### A table of effective electron mass and band gap for crystals that contain zinc

For 9 crystals that contain zinc, we calculated the effective electron mass and band gap using LMBJ as implemented in VASP 6.6.1, and the results are collected here. Before the calculations, the structures were relaxed using r2SCAN.

| crystal | structure | electron mass (mₑ) | band gap (eV) |
|---|---|---|---|
| CaZn3O4 | R-3m | 0.383 | 3.6 |
| Zn2AlAgS4 | I-42m | 0.284 | 3.2 |
| Zn2AlAgS3O | Cm | 0.309 | 2.4 |
| ZnBeTe2 | Pmc2_1 | 0.351 | 2.4 |
| Zn3CdO4 | R-3m | 0.310 | 2.2 |
| Zn2AlAgSO3 | Cm | 0.341 | 2.1 |
| ZnCd3Te4 | P3m1 | 0.153 | 1.8 |
| Zn2AlAgS2O2 | Fmm2 | 0.335 | 1.6 |
| BaSrZnP2 | Cmc2_1 | 0.390 | 1.3 |

In this table, the effective electron mass and the band gap show no clear relation. At the two ends of the effective electron mass range sit BaSrZnP2, with 0.390 mₑ, and ZnCd3Te4, with 0.153 mₑ.

Not all of these crystals are known to be makeable, since calculations of this kind cannot show that, and some exist only on paper.